### Calculated values of band gaps across crystals with the zinc-blende structure

Using the unnamed code at the HSE06 level, we calculated the band gaps of 11 crystals with the zinc-blende structure. The results are tabulated below. The mean atomic mass is derived from the formula alone and is included for reference.

```
crystal  mean atomic mass (u)  band gap (eV)
NaI                        75           4.81
NaF                        21           7.59
MgSe                       52           3.63
KBr                        60           5.37
ZnS                        49           3.28
MgO                        20           5.27
BP                         21           2.05
LiF                        13          10.02
CaO                        28           4.73
CaSe                       60           4.09
BeSe                       44           3.50
```

At 10.02 eV, the band gap of LiF is the largest in the set. At the other end, BP has a band gap of 2.05 eV. There is no obvious connection between the band gap and the mean atomic mass of these crystals. Although the band gap of KBr (5.37 eV) is close to that of MgO (5.27 eV), their mean atomic mass differs markedly: 60 u against 20 u.